This table collects calculated Sommerfeld coefficient and quasiparticle mass enhancement for 13 crystals that contain vanadium, obtained with PBEsol+DMFT as implemented in w2dynamics 1.1.5 on the bands of Quantum ESPRESSO 7.5. All calculations use structures relaxed beforehand with r2SCAN. The calculations assume a paramagnet at 600 K. The column of mean atomic mass derives from the chemical formula rather than from the calculations.

| crystal | mean atomic mass (u) | Sommerfeld coefficient γ (mJ/(K²·mol of atoms)) | mass enhancement |
|---|---|---|---|
| VAlCo2 (P4/mmm) | 48.95 | 8.46 | 1.84 |
| VAu3 (P4/mmm) | 160.46 | 5.75 | 2.69 |
| VS (WC type) | 41.50 | 2.76 | 1.35 |
| VIr (Cmmm) | 121.58 | 2.33 | 1.34 |
| V2In (I4/mmm) | 72.23 | 2.28 | 1.38 |
| VPt2 (Immm) | 147.03 | 2.06 | 1.26 |
| TaV2Ge6 (C222) | 79.85 | 2.04 | 1.24 |
| Ti2Ta2VN5 (P-6m2) | 57.86 | 1.62 | 1.25 |
| VW3N5 (Cm) | 74.72 | 1.57 | 1.32 |
| Zr2VC3 (P-3m1) | 44.90 | 1.29 | 1.14 |
| VWB4 (Pmmm) | 46.34 | 1.28 | 1.19 |
| Ta2NbVN4 (Pmm2) | 70.22 | 0.14 | 1.12 |
| Ta2VN3 (R32) | 75.81 | 0.10 | 1.12 |

There is a tendency for the quasiparticle mass enhancement to be larger where the Sommerfeld coefficient is larger. This does not hold for TaV2Ge6 and VW3N5. The Sommerfeld coefficient of TaV2Ge6 is larger (2.04 mJ/(K²·mol of atoms) against 1.57 mJ/(K²·mol of atoms)), while its quasiparticle mass enhancement is smaller (1.24 against 1.32).